### Results for crystals of space group Cm: minimum optical phonon frequency and volume per atom

Below are minimum optical phonon frequency and volume per atom of 10 crystals of space group Cm. All values come from PBE calculations run in the unnamed plane-wave code.

```
crystal       min. optical phonon at Γ (cm⁻¹)  volume per atom (Å³)
ScGaIn2N4                                91.3                 14.55
Zn6Al3GaO12                              60.7                 11.03
YSc2Ga3N6                              -187.8                 11.68
SiSn11                                   31.0                 35.26
AlIn5N6                                  86.6                 15.02
YAlGa4N6                                136.7                 12.50
GaIn3N4                                  86.9                 14.93
AlIn2BN4                               -422.4                 12.05
Cd2Hg3Te3Se2                             20.2                 33.93
Si10GeC                                 105.1                 18.71
```

YAlGa4N6 has the highest minimum optical phonon frequency (136.7 cm⁻¹), AlIn2BN4 the lowest (-422.4 cm⁻¹). No clear link between the minimum optical phonon frequency and the volume per atom is visible here. PBE tends to give slightly too large volumes. The densities are correspondingly slightly too low. Any frequency listed below zero is imaginary, which means this form of the structure is not stable.